**Crystals of three elements: calculated longitudinal speed of sound and electronic permittivity**

This table gives the longitudinal speed of sound and electronic permittivity for 14 crystals of three elements. The values come from calculations with PBEsol, done in Quantum ESPRESSO.

\begin{tabular}{lrr}
\hline
crystal & longitudinal speed of sound (km/s) & electronic relative permittivity \\
\hline
ScInN2 (C2/m) & 7.3 & 9.610 \\
Y2InN3 (P-3m1) & 6.6 & 9.130 \\
B4PN3 (Cm) & 13.7 & 6.787 \\
KNbO3 (cubic perovskite) & 8.6 & 6.448 \\
Ca3SeS2 (P-3m1) & 6.0 & 5.442 \\
SrZrO3 (cubic perovskite) & 7.4 & 4.626 \\
MgZnO2 (P-6m2) & 6.9 & 3.934 \\
KTlBr2 (P-3m1) & 2.4 & 3.623 \\
Na2PtH6 (Fm-3m) & 3.3 & 3.426 \\
Cs3KH4 (Pm-3m) & 2.6 & 3.200 \\
Li4BrCl3 (Pm-3m) & 4.9 & 3.186 \\
RbNa3Br4 (Pm-3m) & 3.1 & 2.816 \\
K4HCl3 (Pm-3m) & 4.1 & 2.487 \\
Rb3BrCl2 (P-3m1) & 2.9 & 2.462 \\
\hline
\end{tabular}

The longitudinal speed of sound is highest for B4PN3, with 13.7 km/s. It is lowest for KTlBr2, with 2.4 km/s. Crystals with a higher electronic permittivity mostly have a higher longitudinal speed of sound as well. There are exceptions. Compare KTlBr2 with K4HCl3. The electronic permittivity is higher for KTlBr2 (3.623) than for K4HCl3 (2.487). Still, the longitudinal speed of sound of KTlBr2 is lower, at 2.4 km/s against 4.1 km/s. The 3 crystals that contain nitrogen have a mean longitudinal speed of sound of 9.2 km/s. For the others, the mean is 4.7 km/s.